**Distance to the site's neighbours and change in volume per atom of aluminium-doped crystals**

The table covers 15 aluminium-doped crystals. Each row gives distance to the site's neighbours and change in volume per atom as calculated with r2SCAN, using the unnamed code.

| crystal | crystal structure | defect | mean distance to neighbours (Å) | change in volume (%) |
|---|---|---|---|---|
| Ba5Ga5Sn | P-6m2 | Al-doped, cell of 44 atoms | 3.5179 | 0.09 |
| Th2Sn3Bi3 | R-3m | Al-doped, cell of 32 atoms | 3.3727 | -0.69 |
| W | bcc | Al-doped, cell of 32 atoms | 2.7670 | -0.30 |
| ScAgSn | P-62m | Al-doped, cell of 27 atoms | 2.7660 | -1.40 |
| ZrPdAs | P-62m | Al-doped, cell of 27 atoms | 2.7245 | 0.11 |
| Ga4SnSb2Te | I-42m | Al-doped, cell of 32 atoms | 2.6770 | 0.14 |
| Si5Ge3Sn6 | Cm | Al-doped, cell of 28 atoms | 2.6256 | -1.48 |
| CdHgTeSe | P3m1 | Al-doped, cell of 36 atoms | 2.5884 | -0.34 |
| GeSn | Imm2 | Al-doped, cell of 30 atoms | 2.5114 | -1.42 |
| KHgAs | P6_3/mmc | Al-doped, cell of 24 atoms | 2.4627 | -0.32 |
| HgSe | zinc blende | Al-doped, cell of 32 atoms | 2.4351 | -0.58 |
| Ru2B3 | P6_3/mmc | Al-doped, cell of 40 atoms | 2.3236 | 2.43 |
| CuPN2 | I-42d | Al-doped, cell of 32 atoms | 1.8379 | 1.85 |
| MgZn4O5 | R3m | Al-doped, cell of 30 atoms | 1.7950 | -0.04 |
| MgZn2O3 | I-4m2 | Al-doped, −2.4% biaxial strain in the (001) plane, cell of 54 atoms | 1.7923 | -0.01 |

Al-doped Ru2B3 has the largest change in volume per atom in the table, 2.43 %, and Al-doped Si5Ge3Sn6 the smallest, -1.48 %. The change in volume per atom tells you little about the distance to the site's neighbours here. The two show no clear link in this table. The crystals that contain tin (6 of them) have a mean change in volume per atom of -0.79 %, the others one of 0.31 %.